## Results for films that contain fluorine: minimum direct gap, electron affinity and ionisation energy

The table below lists the minimum direct gap, electron affinity and ionisation energy of 12 films that contain fluorine, all of which were calculated with HSE06@PBE in GPAW 26.7.0. The geometries entering these calculations come from an earlier relaxation with LDA.

| crystal | crystal structure | film | minimum direct gap (eV) | electron affinity (eV) | ionisation energy (eV) |
|---|---|---|---|---|---|
| Zn3Hg3Cl2F10(100) | – | 10 Å, Cl at the surface | 2.01 | 5.929 | 7.930 |
| CdF2(110) | fluorite | 9.4 Å | 5.31 | 3.774 | 8.917 |
| RbGaF4(100) | I-4m2 | 11.1 Å | 7.52 | 2.881 | 10.253 |
| PbClF(100) | P4/nmm | 10.0 Å | 4.61 | 2.462 | 6.941 |
| RbGaBrF3(100) | – | 7 Å, Br at the surface | 5.49 | 2.330 | 7.822 |
| CaF2(311) | fluorite | 9.7 Å | 7.98 | 1.256 | 9.174 |
| CaHfO2F2(11-20) | R3m | 3.7 Å | 6.25 | 1.223 | 7.425 |
| NaF(001) | rock salt | 11.3 Å | 7.85 | 0.807 | 8.657 |
| Sr2CaF6(11-20) | P-3m1 | 7.9 Å | 7.61 | 0.781 | 8.393 |
| SrF2(110) | fluorite | 10.0 Å | 7.48 | 0.739 | 8.218 |
| RbF(001) | rock salt | 13.7 Å | 6.95 | 0.617 | 7.439 |
| Cs2ZrF6(10-10) | P-3m1 | 16.1 Å | 8.49 | 0.542 | 9.034 |

The table suggests that a larger electron affinity goes, more often than not, with a smaller minimum direct gap. The comparison between CaF2(311) and RbF(001) runs the other way. Although the electron affinity of CaF2(311) is larger, at 1.256 eV against 0.617 eV, its minimum direct gap is larger, at 7.98 eV against 6.95 eV. With an electron affinity of 2.881 eV against 1.223 eV for CaHfO2F2(11-20), RbGaF4(100) too has the larger electron affinity of its pair, and yet its minimum direct gap, at 7.52 eV, is larger than the 6.25 eV found for CaHfO2F2(11-20). The minimum direct gap ranges from 2.01 eV for Zn3Hg3Cl2F10(100) up to 8.49 eV for Cs2ZrF6(10-10).